The table below lists the volume per atom and band gap of 7 crystals that contain gallium, calculated with PBE+D3 in SIESTA 5.4.2.

```
crystal     structure  volume per atom (Å³)  band gap (eV)
Ga3InSb3As       Amm2                 29.91          0.000
Ga3In2Sb5          C2                 32.19          0.000
Ga3In2P5           C2                 22.91          1.189
Ga2AsP           P3m1                 22.30          0.808
Ga3AlAs4         P3m1                 23.72          0.507
Ga3In2As5          C2                 25.87          0.000
AlGa3Sb4        P-43m                 29.78          0.215
```

The largest volume per atom in the table belongs to Ga3In2Sb5 (32.19 Å³), whereas the smallest volume per atom is found for Ga2AsP (22.30 Å³). In general, the band gap is smaller where the volume per atom is larger. The trend does not hold for all pairs. The volume per atom of Ga3In2P5 is larger than that of Ga2AsP (22.91 Å³ against 22.30 Å³), but its band gap is larger (1.189 eV against 0.808 eV). The volume per atom increases monotonically in the series Ga3In2P5 22.91 Å³, Ga3In2As5 25.87 Å³, Ga3In2Sb5 32.19 Å³, where only one element changes, moving down a group. The 3 crystals that contain antimony have a mean volume per atom of 30.63 Å³, compared with 23.70 Å³ for the remaining ones. Band gaps calculated with PBE+D3 are usually smaller than measured ones.